# Point defects in crystals that contain vanadium: gap between filled and empty levels and distance to the site's neighbours

Here is a table of 7 point defects in crystals that contain vanadium with their gap between filled and empty levels and distance to the site's neighbours, all calculated with PBEsol in the unnamed code.

| crystal | crystal structure | defect | gap between filled and empty levels (eV) | mean distance to neighbours (Å) |
|---|---|---|---|---|
| V2Mn2O7 | C2/m | Zr-doped, cell of 33 atoms | 0.0 | 1.970 |
| NbVO5 | Cm | Ta-doped, cell of 28 atoms | 1.7 | 1.990 |
| Ta3VO10 | Amm2 | Hf-doped, cell of 42 atoms | 0.3 | 2.007 |
| LaVO4 | P2_1/c | S-doped, cell of 24 atoms | 2.7 | 2.099 |
| MgVO3 | Cmcm | Bi-doped, cell of 40 atoms | 0.0 | 2.111 |
| VAg3O4 | C2/c | Cl-doped, cell of 32 atoms | 0.0 | 2.258 |
| YVO4 | I4_1/a | Se-doped, cell of 24 atoms | 1.3 | 2.271 |

The distance to the site's neighbours does not say much about the gap between filled and empty levels here. The two do not follow any clear pattern. At the top end of the distance to the site's neighbours column sits Se-doped YVO4 with 2.271 Å. At the bottom end sits Zr-doped V2Mn2O7 with 1.970 Å.